Every value in the table below is a calculated one: GPAW 26.7.0 was used with PBE to obtain the mean nearest-neighbour distance, ionisation energy and band gap of 7 films with (010) faces that contain iodine.

```
crystal         crystal structure                     film  mean nearest-neighbour distance (Å)  ionisation energy (eV)  band gap (eV)
Ba6SiGeI4(010)               Fdd2                   10.7 Å                                 3.32                   2.629          0.404
KInI2(010)                      –   12 Å, K at the surface                                 3.35                   3.703          1.352
InTlI2(010)                     –  12 Å, Tl at the surface                                 3.37                   3.997          1.378
NaInI2(010)                     –  12 Å, Na at the surface                                 3.20                   4.256          1.423
InI(010)                        –  12 Å, In at the surface                                 3.32                   4.409          1.409
BiSeI(010)                   Pnma                    4.2 Å                                 2.75                   5.998          2.034
BaI2(010)                    Pnma                    8.2 Å                                 3.44                   6.646          3.659
```

The band gap follows the ionisation energy fairly well here. In most pairs of crystals, the one with the higher ionisation energy also has the larger band gap. Not every pair follows this pattern. Compare InI(010) and NaInI2(010): InI(010) has the higher ionisation energy, 4.409 eV to 4.256 eV, and still its band gap, 1.409 eV, is smaller than the 1.423 eV of NaInI2(010). BaI2(010) stands out with the largest band gap in the table (3.659 eV), while the smallest band gap belongs to Ba6SiGeI4(010) (0.404 eV).